Here the mean nearest-neighbour distance, minimum optical phonon frequency and elastic constant C11 of 9 crystals of space group R-3m that contain tin are shown. Each value was calculated in UPET 0.3.1, with PET-OMat-S as the method.

\begin{tabular}{lrrr}
\hline
crystal & mean nearest-neighbour distance (Å) & min. optical phonon at Γ (cm⁻¹) & C11 (GPa) \\
\hline
ZnSnTe2 & 2.9867 & -28 & 64.7 \\
Ag3Au3Sn2 & 2.8858 & 20 & 93.0 \\
Al4Sn & 2.8715 & 46 & 86.8 \\
ZnSnSe2 & 2.8036 & -51 & 75.3 \\
NiSnTe2 & 2.7932 & 66 & 96.2 \\
Ag3Pd3Sn2 & 2.7692 & 40 & 160.2 \\
ZnSnS2 & 2.6795 & -83 & 82.6 \\
Co3Pd3Sn2 & 2.5910 & 58 & 184.6 \\
SnC & 1.8956 & 72 & 206.4 \\
\hline
\end{tabular}

The highest elastic constant C11 in the table is found for SnC (206.4 GPa), and the lowest elastic constant C11 for ZnSnTe2 (64.7 GPa). In general, the elastic constant C11 tends to be higher where the minimum optical phonon frequency is higher. This is a tendency, not a strict rule. Not all crystals follow the trend, as ZnSnTe2 and ZnSnS2 show. The minimum optical phonon frequency is higher for ZnSnTe2 (-28 cm⁻¹ versus -83 cm⁻¹), but the elastic constant C11 of ZnSnTe2, 64.7 GPa, is lower than that of ZnSnS2, 82.6 GPa. A mean elastic constant C11 of 74.2 GPa is found for the 3 crystals that contain zinc, and one of 137.9 GPa for all the others. A single element is replaced by the next one down its group in the series ZnSnS2 82.6 GPa, ZnSnSe2 75.3 GPa, ZnSnTe2 64.7 GPa. At each step, the elastic constant C11 falls. When the phonon frequencies are read from this table, any negative value is to be understood as an imaginary frequency. A structure with an imaginary frequency is not stable in this form.